### Computed values for films with (10-10) faces: work function and density of states near the Fermi level

Calculated work function and density of states near the Fermi level are given for 14 films with (10-10) faces. The calculations were done with LDA in VASP 6.6.1. The crystal structures were relaxed beforehand with PBEsol. This is a different method.

| crystal | crystal structure | film | work function (eV) | DOS within 0.2 eV of the Fermi level (states/eV per atom) |
|---|---|---|---|---|
| La(10-10) | hcp | 6.3 Å | 3.23 | 2.10 |
| CaNi2Si(10-10) | P6_3/mmc | 6.8 Å | 3.71 | 0.73 |
| Hf2S(10-10) | P6_3/mmc | 11.6 Å | 4.11 | 0.73 |
| BaTl2(10-10) | P6_3/mmc | 9.1 Å | 4.16 | 1.06 |
| InPt2Sn(10-10) | – | 7 Å, In at the surface | 4.26 | 0.39 |
| Ta2NbC3(10-10) | P-3m1 | 10.9 Å | 4.47 | 0.43 |
| PtSn(10-10) | – | 7 Å, Sn at the surface | 4.53 | 0.48 |
| PdPt2Sn6(10-10) | P-3m1 | 3.9 Å | 4.75 | 0.49 |
| Ti2Cr2Sb3P(10-10) | – | 14 Å, P at the surface | 4.77 | 0.70 |
| NiTe(10-10) | – | 10 Å, Te at the surface | 4.87 | 0.58 |
| TiCrSb2(10-10) | P-3m1 | 14.0 Å | 4.92 | 0.64 |
| PdSe(10-10) | NiAs type | 6.6 Å | 5.47 | 0.50 |
| AuPt(10-10) | R-3m | 6.5 Å | 5.92 | 1.01 |
| PdPt(10-10) | – | 9 Å, Pt at the surface | 6.01 | 1.52 |

At the top of the range in density of states near the Fermi level stands La(10-10), with 2.10 states/eV per atom. At the bottom stands InPt2Sn(10-10), with 0.39 states/eV per atom. For these crystals, the work function cannot be told from the density of states near the Fermi level. No clear relation is found. If only the 3 crystals that contain tin are taken, the mean density of states near the Fermi level is 0.45 states/eV per atom. For the others, the mean is 0.91 states/eV per atom.